**Cadmium-doped crystals that contain selenium: computed distance to the site's neighbours and substitution energy**

We look at 14 cadmium-doped crystals that contain selenium in this table. The distance to the site's neighbours and substitution energy were calculated with MACE-MPA-0, using MACE 0.3.16.

| crystal | crystal structure | defect | mean distance to neighbours (Å) | substitution energy (eV) |
|---|---|---|---|---|
| GaCuHg2Se4 | I-42m | Cd-doped, cell of 32 atoms | 2.683 | -0.82 |
| HgSe | P3_221 | Cd-doped, cell of 24 atoms | 2.685 | -0.76 |
| BiSb3Se6 | – | Cd-doped, sheet, cell of 20 atoms | 2.898 | -0.51 |
| Ga2CuAgSe4 | I-4 | Cd-doped, cell of 32 atoms | 2.684 | -0.43 |
| SnBiSbSe4 | – | Cd-doped, sheet, cell of 28 atoms | 2.940 | -0.06 |
| MgZnSe2 | P3m1 | Cd-doped, cell of 36 atoms | 2.690 | 0.12 |
| Li2ZnSnSe4 | I-4 | Cd-doped, cell of 32 atoms | 2.666 | 0.22 |
| NaCuSe | P4/nmm | Cd-doped, cell of 24 atoms | 2.691 | 0.38 |
| GaInSeS | – | Cd-doped, sheet, cell of 36 atoms | 2.595 | 0.41 |
| Ga4Se3S | – | Cd-doped, sheet, cell of 32 atoms | 2.664 | 0.72 |
| Zn2AlCuSe4 | I-42m | Cd-doped, cell of 32 atoms | 2.634 | 1.02 |
| LiGaSe2 | P-4m2 | Cd-doped, cell of 32 atoms | 2.663 | 1.18 |
| Mg3TeSeS | P3m1 | Cd-doped, cell of 24 atoms | 2.669 | 1.37 |
| Mg2SeS | R3m | Cd-doped, cell of 28 atoms | 2.631 | 1.42 |

Crystals with a larger distance to the site's neighbours tend to have a lower substitution energy. The tendency does not always hold. For Cd-doped SnBiSbSe4 the distance to the site's neighbours is 2.940 Å, for Cd-doped GaCuHg2Se4 it is 2.683 Å. The substitution energy of Cd-doped SnBiSbSe4 is -0.06 eV, which is higher than the -0.82 eV of Cd-doped GaCuHg2Se4. Cd-doped Mg3TeSeS against Cd-doped GaInSeS breaks the tendency too. The distance to the site's neighbours is 2.669 Å for Cd-doped Mg3TeSeS and 2.595 Å for Cd-doped GaInSeS, so Cd-doped Mg3TeSeS has the larger distance to the site's neighbours. Even so, Cd-doped Mg3TeSeS has the higher substitution energy, with 1.37 eV against 0.41 eV.